We consider 13 crystals of space group P4mm. Their maximum zone-centre phonon frequency without LO shift, elastic constant C33, bulk modulus and Poisson's ratio were calculated at the PET-MAD-S 1.6 level with UPET 0.3.1 and are listed in the table.

\begin{tabular}{lrrrr}
\hline
crystal & max. phonon at Γ, no LO shift (cm⁻¹) & C33 (GPa) & bulk modulus (GPa) & Poisson's ratio \\
\hline
NaSr2SiBr & 257 & 25.65 & 14.9 & 0.246 \\
Na2Mg2SbP & 320 & 38.60 & 24.8 & 0.268 \\
Rb2Mg2SbP & 296 & 37.04 & 25.0 & 0.209 \\
Ca4ZnBi & 221 & 63.16 & 27.4 & 0.231 \\
K2Ag2TeSe & 139 & 43.90 & 28.5 & 0.291 \\
Na2Ag2TeSe & 167 & 55.86 & 34.7 & 0.316 \\
Na2Mg2CS & 523 & 73.62 & 44.5 & 0.246 \\
Ba2VBiN4 & 863 & 103.42 & 90.2 & 0.382 \\
Ba2VSbN4 & 843 & 157.71 & 103.9 & 0.300 \\
Ti3Nb2Al11 & 362 & 181.52 & 108.4 & 0.239 \\
Zr2Ge2PCl & 286 & 205.17 & 111.5 & 0.250 \\
MoTeO6 & 972 & 374.12 & 180.4 & 0.241 \\
Nb2W2CN & 639 & 483.87 & 266.2 & 0.280 \\
\hline
\end{tabular}

The bulk modulus and the elastic constant C33 broadly rise together: a higher bulk modulus usually goes with a higher elastic constant C33. Compared with Na2Mg2SbP, Rb2Mg2SbP has a higher bulk modulus (25.0 GPa versus 24.8 GPa) but an elastic constant C33 that is lower (37.04 GPa versus 38.60 GPa), contrary to the general tendency. Among these crystals, Nb2W2CN has the highest bulk modulus, 266.2 GPa, and NaSr2SiBr the lowest, 14.9 GPa.

Whether each of these crystals can actually be made is not shown by such calculations. Some of them are known only on paper.